**Results for crystals that contain aluminium: mean nearest-neighbour distance, minimum direct gap and formation energy**

Calculations with PBEsol, carried out in VASP 6.6.1, provided the mean nearest-neighbour distance, minimum direct gap and formation energy of the 13 crystals that contain aluminium given in the table. The mean atomic mass is given for reference and is derived from the chemical formula alone. Calculations of this kind do not show whether all of these crystals can be made, and some of them exist only on paper.

```
crystal            mean nearest-neighbour distance (Å)  minimum direct gap (eV)  mean atomic mass (u)  formation energy (eV/atom)
Al2GaBN4 (Pmm2)                                 1.8044                    2.920                 23.82                     -1.0251
AlSbO4 (P6_3mc)                                 1.7557                    2.636                 35.46                     -1.8601
ScAlO3 (R3c)                                    1.9130                    4.815                 23.99                     -3.3585
Al3InAs4 (Amm2)                                 2.4767                    1.111                 61.93                     -0.3605
Sc3AlIn2N6 (P31m)                               2.0183                    1.909                 39.63                     -1.1363
Sc2Al3InN6 (P31m)                               1.9440                    2.946                 30.81                     -1.2521
Al2CS (I-42d)                                   2.0596                    1.556                 24.51                     -0.5726
Sc2Al2GaN5 (Imm2)                               1.9446                    2.475                 28.36                     -1.3523
Sc3Al2GaN6 (C2/m)                               2.1242                    0.669                 28.55                     -1.3916
AlAgSe2 (P-4m2)                                 2.4646                    0.668                 73.20                     -0.5410
CsAlSiO4 (P6_3)                                 1.8612                    4.756                 36.00                     -2.8585
Y2ScAlGaN5 (Cm)                                 2.1062                    1.358                 38.95                     -1.3328
Al6GaP7 (Cm)                                    2.3659                    1.765                 32.03                     -0.5484
```

The largest mean nearest-neighbour distance in the table is found for Al3InAs4, at 2.4767 Å, and the smallest for AlSbO4, at 1.7557 Å. In general, a larger mean nearest-neighbour distance is accompanied by a smaller minimum direct gap.

One deviation from the trend is found when ScAlO3 is compared with AlSbO4: with a larger mean nearest-neighbour distance (1.9130 Å against 1.7557 Å), ScAlO3 nevertheless has a minimum direct gap that is larger (4.815 eV against 2.636 eV). A further exception is found for Al6GaP7 and Y2ScAlGaN5: Al6GaP7 has the larger mean nearest-neighbour distance of the two (2.3659 Å against 2.1062 Å), yet its minimum direct gap (1.765 eV) is larger than that of Y2ScAlGaN5 (1.358 eV).